Calculations with r2SCAN+D3(BJ) in the unnamed plane-wave code gave the effective electron mass and volume per atom shown here. The set covers 8 crystals of space group Cm that contain selenium.

```
crystal	electron mass (mₑ)	volume per atom (Å³)
TiSn3SeS7	0.77	22.70
ZrHf3Se3S5	0.58	23.62
Sn3Se5S	0.34	25.80
Al3Tl3TeSe5	0.16	28.82
In4TeSeS2	0.16	29.91
AlGa2In3Se3S3	0.20	25.37
BiSbTeSe2	0.24	29.92
Mo3TeSeS4	0.64	19.67
```

In most cases, where the volume per atom is larger, the effective electron mass is smaller. Not all pairs follow the trend. BiSbTeSe2 has a larger volume per atom than Al3Tl3TeSe5 (29.92 Å³ vs. 28.82 Å³). Its effective electron mass is larger, though: 0.24 mₑ vs. 0.16 mₑ.